For 11 crystals that contain aluminium, the table gives the minimum direct gap, density and mean nearest-neighbour distance as calculated with PBE in VASP.

| crystal | structure | minimum direct gap (eV) | density (g/cm³) | mean nearest-neighbour distance (Å) |
|---|---|---|---|---|
| Al4Te2SeS | Pm | 1.5 | 3.377 | 2.5005 |
| LuAl2BiO6 | R32 | 2.6 | 8.375 | 1.9878 |
| Al5GaAs6 | P31m | 1.3 | 3.838 | 2.4799 |
| LuAlS3 | C2/m | 1.9 | 4.698 | 2.4503 |
| ScAl2N3 | I-4m2 | 2.4 | 3.273 | 1.9550 |
| La5AlO9 | P3m1 | 2.6 | 6.188 | 2.3180 |
| TaAlO4 | R-3m | 1.8 | 7.755 | 2.0645 |
| AlBO3 | R-3c | 5.9 | 3.496 | 1.4992 |
| NaAlH4 | I-4m2 | 2.3 | 1.223 | 1.7842 |
| AlGa3P4 | P-4m2 | 1.7 | 3.583 | 2.3823 |
| Al4InCuS8 | R3m | 1.0 | 3.411 | 2.3452 |

The mean nearest-neighbour distance ranges from 1.4992 Å for AlBO3 to 2.5005 Å for Al4Te2SeS. As a rule, where the mean nearest-neighbour distance is larger, the minimum direct gap is smaller. The tendency does not hold for La5AlO9 and NaAlH4. With 2.3180 Å against 1.7842 Å, La5AlO9 has the larger mean nearest-neighbour distance, yet its minimum direct gap (2.6 eV) is larger than that of NaAlH4 (2.3 eV).